# Germanium-doped crystals, density of states near the Fermi level and substitution energy

Here are 13 germanium-doped crystals. Their density of states near the Fermi level and substitution energy were calculated with PBE in SIESTA.

```
crystal     crystal structure                                                                defect  DOS within 0.4 eV of the Fermi level (states/eV per atom)  substitution energy (eV)
TiTaAl2                  P2/m                                            Ge-doped, cell of 36 atoms                                                        0.9                      −0.2
Ta2Si                  I4/mcm                                            Ge-doped, cell of 24 atoms                                                        0.6                       1.0
AlMo6Si                  Pm-3                                            Ge-doped, cell of 32 atoms                                                        0.5                       0.7
TiTaAl4                  Imma                                            Ge-doped, cell of 24 atoms                                                        0.5                       0.4
AlMo3                   Pm-3n                                            Ge-doped, cell of 32 atoms                                                        0.5                       0.3
In                        fcc                                            Ge-doped, cell of 27 atoms                                                        0.4                       0.4
Cu3AsSe4                I-42m                                            Ge-doped, cell of 32 atoms                                                        0.4                      −0.9
Ti6Al16Ir7              Fm-3m                                            Ge-doped, cell of 29 atoms                                                        0.4                       0.3
Cu4SbAs                  P4mm  Ge-doped, +2.25% biaxial strain in the (001) plane, cell of 24 atoms                                                        0.3                       0.1
Ga3Te4                  Fd-3m                                            Ge-doped, cell of 28 atoms                                                        0.3                       0.3
Cu2Sb                  P4/nmm                                            Ge-doped, cell of 24 atoms                                                        0.3                       0.2
Pd2Si                   P-62m                                            Ge-doped, cell of 27 atoms                                                        0.2                       0.8
GaInSbAs                  R3m                                            Ge-doped, cell of 28 atoms                                                        0.1                       0.4
```

Here the density of states near the Fermi level and the substitution energy look unrelated. The highest substitution energy belongs to Ge-doped Ta2Si (1.0 eV) and the lowest to Ge-doped Cu3AsSe4 (−0.9 eV). The 3 crystals that contain silicon have a mean substitution energy of 0.8 eV, the others 0.1 eV. The defects are neutral, and their energies are for atoms exchanged with the pure elements.